**Results for films that contain gold: ionisation energy, surface energy and band gap**

The following 6 films that contain gold are shown with ionisation energy, surface energy and band gap. The calculations used PBEsol and were run in the unnamed code.

```
crystal            crystal structure    film  ionisation energy (eV)  surface energy (J/m²)  band gap (eV)
Li4CuAuSb2(11-20)                R3m  11.3 Å                   3.647                    0.6           0.22
KAuS(100)                       Cmcm   6.3 Å                   4.643                    0.2           2.04
AlAuTe2(11-20)                  P3m1   8.8 Å                   5.236                    0.0           1.11
Sr2Au2AsP(11-20)               P-6m2   8.8 Å                   3.733                    0.9           0.44
AlAuAsBr(010)                     Cc  22.8 Å                   5.199                    0.3           1.58
AuO(001)                        C2/c   5.1 Å                   6.178                    1.0           0.20
```

Of these crystals, KAuS(100) has the largest band gap, at 2.04 eV. AuO(001) has the smallest band gap, at 0.20 eV. In general, the higher the surface energy, the smaller the band gap. This does not hold for KAuS(100) and AlAuTe2(11-20). KAuS(100) has the higher surface energy of the two, 0.2 J/m² against 0.0 J/m². Its band gap of 2.04 eV is larger than the 1.11 eV of AlAuTe2(11-20).